### Table of longitudinal speed of sound, volume per atom and Poisson's ratio for crystals that contain selenium

Listed below are 17 crystals that contain selenium. For each, the longitudinal speed of sound, volume per atom and Poisson's ratio were obtained by calculation with Stillinger-Weber in LAMMPS.

<table>
<tr><th>crystal</th><th>structure</th><th>longitudinal speed of sound (km/s)</th><th>volume per atom (Å³)</th><th>Poisson's ratio</th></tr>
<tr><td>CdHg4Te4Se</td><td>P1</td><td>2.930</td><td>32.53</td><td>0.34</td></tr>
<tr><td>Cd2Hg2Te3Se</td><td>Cm</td><td>3.147</td><td>32.29</td><td>0.32</td></tr>
<tr><td>ZnCd4Te3Se2</td><td>Imm2</td><td>3.696</td><td>30.24</td><td>0.29</td></tr>
<tr><td>Zn2Cd2Te3Se</td><td>R3m</td><td>3.714</td><td>29.52</td><td>0.31</td></tr>
<tr><td>Hg4TeSeS2</td><td>P1</td><td>3.203</td><td>27.81</td><td>0.34</td></tr>
<tr><td>ZnHgTeSe</td><td>R3m</td><td>3.381</td><td>27.69</td><td>0.35</td></tr>
<tr><td>Zn5Te4Se</td><td>Imm2</td><td>4.102</td><td>27.20</td><td>0.32</td></tr>
<tr><td>Cd6Se5S</td><td>R3</td><td>4.190</td><td>27.19</td><td>0.25</td></tr>
<tr><td>Hg2SeS</td><td>R3m</td><td>3.313</td><td>26.57</td><td>0.34</td></tr>
<tr><td>Hg3SeS2</td><td>R3</td><td>3.411</td><td>26.08</td><td>0.34</td></tr>
<tr><td>Zn6Te4SeS</td><td>C222</td><td>4.492</td><td>25.99</td><td>0.33</td></tr>
<tr><td>ZnCd2HgSe3S</td><td>Pm</td><td>4.008</td><td>25.74</td><td>0.29</td></tr>
<tr><td>Zn2TeSe</td><td>Pmn2_1</td><td>4.669</td><td>25.60</td><td>0.32</td></tr>
<tr><td>Zn4Cd6Te3SeS6</td><td>P1</td><td>4.566</td><td>25.43</td><td>0.29</td></tr>
<tr><td>ZnCd2HgSe2S2</td><td>Pm</td><td>4.235</td><td>24.95</td><td>0.29</td></tr>
<tr><td>Zn2Hg2SeS3</td><td>R3m</td><td>4.275</td><td>23.13</td><td>0.34</td></tr>
<tr><td>Zn5CdSe4S2</td><td>R3</td><td>4.942</td><td>22.56</td><td>0.31</td></tr>
</table>

The longitudinal speed of sound ranges from 2.930 km/s for CdHg4Te4Se to 4.942 km/s for Zn5CdSe4S2. Crystals with a larger volume per atom tend to have a lower longitudinal speed of sound. Of Zn2Cd2Te3Se and Hg2SeS, it is Zn2Cd2Te3Se that has the larger volume per atom (29.52 Å³, against 26.57 Å³ for Hg2SeS). Its longitudinal speed of sound, however, is higher: 3.714 km/s against 3.313 km/s. Likewise, Zn5Te4Se has a larger volume per atom than Hg3SeS2, at 27.20 Å³ compared with 26.08 Å³, but the longitudinal speed of sound of Zn5Te4Se (4.102 km/s) is higher than that of Hg3SeS2 (3.411 km/s). A mean longitudinal speed of sound of 4.189 km/s is found for the 11 crystals that contain zinc, and one of 3.366 km/s for the rest.